# Point defects in crystals that contain yttrium compared by distance to the site's neighbours, density of states near the Fermi level and change in volume per atom

Using VASP with PBEsol, we calculated the distance to the site's neighbours, density of states near the Fermi level and change in volume per atom of 11 point defects in crystals that contain yttrium. Here are the numbers.

<table>
<tr><th>crystal</th><th>crystal structure</th><th>defect</th><th>mean distance to neighbours (Å)</th><th>DOS within 0.4 eV of the Fermi level (states/eV per atom)</th><th>change in volume (%)</th></tr>
<tr><td>Y3TiO6</td><td>P-62m</td><td>5.56% P</td><td>2.2860</td><td>0.4</td><td>3.4</td></tr>
<tr><td>LaY2</td><td>P-6m2</td><td>25% Ca</td><td>3.6554</td><td>1.7</td><td>3.3</td></tr>
<tr><td>YNi2B2C</td><td>I4/mmm</td><td>10% Au</td><td>2.2295</td><td>0.4</td><td>2.7</td></tr>
<tr><td>YIr2Si2</td><td>P4/nmm</td><td>25% Zn</td><td>2.4977</td><td>0.5</td><td>2.4</td></tr>
<tr><td>YMg2</td><td>P6_3/mmc</td><td>8.33% Sr</td><td>3.6235</td><td>1.1</td><td>1.5</td></tr>
<tr><td>YNi2Si2</td><td>I4/mmm</td><td>25% Cu</td><td>2.3331</td><td>0.5</td><td>1.1</td></tr>
<tr><td>YTiSi</td><td>P4/nmm</td><td>12.5% Al</td><td>2.8959</td><td>1.1</td><td>1.1</td></tr>
<tr><td>YRh2</td><td>cubic Laves</td><td>12.5% La</td><td>3.1510</td><td>0.7</td><td>0.8</td></tr>
<tr><td>YOs2</td><td>P6_3/mmc</td><td>8.33% Ca</td><td>3.1380</td><td>0.9</td><td>0.0</td></tr>
<tr><td>YAlIr</td><td>Imma</td><td>12.5% Zn</td><td>2.6565</td><td>0.6</td><td>-0.3</td></tr>
<tr><td>YSc4N5</td><td>I4/mmm</td><td>20% O</td><td>2.3335</td><td>0.1</td><td>-1.2</td></tr>
</table>

Crystals with a larger distance to the site's neighbours tend to have a higher density of states near the Fermi level as well, though not in every case. For YRh2 with 12.5% La against YTiSi with 12.5% Al it works the other way: the larger distance to the site's neighbours belongs to YRh2 with 12.5% La (3.1510 Å against 2.8959 Å), but the density of states near the Fermi level of YRh2 with 12.5% La is lower (0.7 states/eV per atom against 1.1 states/eV per atom). Looking at the density of states near the Fermi level, LaY2 with 25% Ca comes out on top with 1.7 states/eV per atom, and YSc4N5 with 20% O comes last with 0.1 states/eV per atom.